## Computed transverse speed of sound and elastic constant C11 for crystals of space group P6_3/mmc

The transverse speed of sound and elastic constant C11 of 11 crystals of space group P6_3/mmc were computed with SevenNet-0. SevenNet was used for all runs, and the table shows the results.

\begin{tabular}{lrr}
\hline
crystal & transverse speed of sound (km/s) & C11 (GPa) \\
\hline
Zn3Al & 1.453 & 112.99 \\
AlAuSe2 & 1.650 & 69.29 \\
LiTaSe2 & 1.759 & 116.95 \\
CeNiAs & 1.851 & 158.43 \\
YInCd2O5 & 2.330 & 170.00 \\
AlInS3 & 2.425 & 95.69 \\
Zr2AlC & 2.949 & 169.69 \\
Zr2CO & 3.302 & 321.85 \\
Ta3Al3C5 & 3.302 & 367.11 \\
Sc2Zn2O5 & 3.324 & 228.83 \\
Ti3Al3C5 & 5.425 & 375.97 \\
\hline
\end{tabular}

The elastic constant C11 ranges from 69.29 GPa for AlAuSe2 to 375.97 GPa for Ti3Al3C5. As a tendency, the elastic constant C11 is higher in crystals whose transverse speed of sound is higher. AlInS3 and LiTaSe2 go against this. AlInS3 has a higher transverse speed of sound (2.425 km/s against 1.759 km/s), yet its elastic constant C11 is lower (95.69 GPa against 116.95 GPa). The 4 crystals that contain carbon have a mean elastic constant C11 of 308.66 GPa. The others have a mean of 136.03 GPa.